**Table of formation energy, volume per atom and density for crystals of four elements**

The table lists the formation energy, volume per atom and density of 11 crystals of four elements, calculated with PBEsol in VASP. Unlike the other columns, the mean atomic mass is fixed by the formula alone.

```
crystal              mean atomic mass (u)  formation energy (eV/atom)  volume per atom (Å³)  density (g/cm³)
SiGeSn3C3 (P3m1)                       62                      0.4288                  16.7             6.12
KH2ClO (Cmcm)                          19                     -1.4482                  17.9             1.71
CoNi2Pd3Si3 (P3m1)                     64                     -0.3031                  13.8             7.77
Sr10As5Br4Cl (R-3m)                    80                     -1.6527                  31.7             4.21
In2B4Sb5N (P3m1)                       75                      0.5052                  19.8             6.27
Na2CaZrO4 (P-1)                        30                     -2.7434                  12.9             3.88
Sn4Pb2Se3S3 (P2/m)                    102                     -0.4671                  25.7             6.57
Cd5HgTe5S (Cm)                        119                     -0.3556                  32.5             6.09
Nb2MoSi5Ge (Cm)                        55                     -0.5241                  14.3             6.37
FeRuSiP (Pm)                           54                     -0.6268                  12.2             7.37
V2AlBiO8 (P-1)                         39                     -2.2974                  11.2             5.75
```

Crystals with a higher mean atomic mass tend to have a larger volume per atom as well. An exception is CoNi2Pd3Si3: its mean atomic mass is higher than that of KH2ClO (64 u against 19 u), yet its volume per atom is smaller (13.8 Å³ against 17.9 Å³). In the table, the largest volume per atom belongs to Cd5HgTe5S (32.5 Å³) and the smallest volume per atom to V2AlBiO8 (11.2 Å³). Among the crystals, 4 contain silicon. Their mean volume per atom is 14.2 Å³, that of the others 21.7 Å³.